# Table of formation energy and band gap, crystals that contain sulfur

The table below lists the formation energy and band gap of 16 crystals that contain sulfur, calculated with HSE06+D3(BJ) in the unnamed plane-wave code. The mean atomic mass is not a product of the calculations. It is fixed by the chemical formula.

| crystal | formation energy (eV/atom) | band gap (eV) | mean atomic mass (u) |
|---|---|---|---|
| HfTiS6 (Pm) | −1.39 | 1.4 | 52 |
| CSO (R3m) | −0.54 | 6.1 | 20 |
| Ga2Se3S2 (Cm) | −0.45 | 1.6 | 63 |
| Ga2S5 (C2/m) | −0.53 | 2.1 | 43 |
| Ga2SeS4 (C2/m) | −0.59 | 2.3 | 50 |
| NbSO (Pm) | −1.71 | 0.0 | 47 |
| SiGeS4 (I4_1/a) | −0.66 | 2.3 | 38 |
| SiGe3S8 (I-42m) | −0.57 | 2.3 | 42 |
| C4S3Br4 (P-1) | 0.07 | 2.5 | 42 |
| Si3GeS8 (I-42m) | −0.73 | 2.4 | 34 |
| C4S3F4 (P-1) | −0.50 | 3.6 | 20 |
| AgCSN (P2_1/m) | 0.27 | 3.1 | 41 |
| H2SeC6S2I2 (P-1) | 0.24 | 0.2 | 36 |
| Te2S (Fmmm) | 0.21 | 0.0 | 96 |
| Ga2SeS (Cm) | −0.75 | 1.9 | 63 |
| Ga4Se3S (Cm) | −0.71 | 1.8 | 68 |

Of the crystals in the table, 5 contain carbon. Their mean band gap is 3.1 eV, while that of the other crystals is 1.6 eV. There is a general tendency for the band gap to be smaller in crystals whose mean atomic mass is higher. Ga2SeS4 and H2SeC6S2I2 run against this tendency. Ga2SeS4 has the higher mean atomic mass of the two (50 u against 36 u), yet its band gap is larger (2.3 eV against 0.2 eV).